The following values of density, volume per atom, maximum atomic spin moment and density of states near the Fermi level were obtained from PBEsol calculations in the unnamed code for 9 crystals of three elements.

| crystal | structure | density (g/cm³) | volume per atom (Å³) | max. spin moment of an atom (μB) | DOS within 0.2 eV of the Fermi level (states/eV per atom) |
|---|---|---|---|---|---|
| BaVS3 | P6_3/mmc | 4.52 | 20.92 | 0.6 | 0.72 |
| Rb2OsBr6 | Fm-3m | 5.06 | 30.65 | 1.2 | 0.55 |
| BaTiGa4 | P6/mmm | 6.15 | 20.90 | 0.6 | 0.84 |
| NiMoSi | half-Heusler | 7.14 | 14.17 | 0.7 | 1.09 |
| LaMnGe | P4/nmm | 7.22 | 20.43 | 2.0 | 0.81 |
| MnRhSb | half-Heusler | 8.57 | 18.05 | 3.4 | 0.61 |
| ThCr2Ge2 | I4/mmm | 8.99 | 17.77 | 2.3 | 0.69 |
| Mn4Fe5Pt | P4/mmm | 10.32 | 11.17 | 2.1 | 1.24 |
| Co5RhMo2 | Amm2 | 10.55 | 11.60 | 0.5 | 0.79 |

Of all crystals listed, Co5RhMo2 has the highest density (10.55 g/cm³), while BaVS3 has the lowest (4.52 g/cm³). On the whole, a higher density goes together with a smaller volume per atom in this table. One exception concerns MnRhSb and NiMoSi. The density is higher for MnRhSb (8.57 g/cm³) than for NiMoSi (7.14 g/cm³), while the volume per atom of MnRhSb, at 18.05 Å³, is larger than that of NiMoSi, at 14.17 Å³. Although MnRhSb has the larger volume per atom, it is the denser of the two. The reason is that its atoms are heavier on average, 93.20 u against 60.91 u for NiMoSi, and density is the mean atomic mass divided by the volume per atom.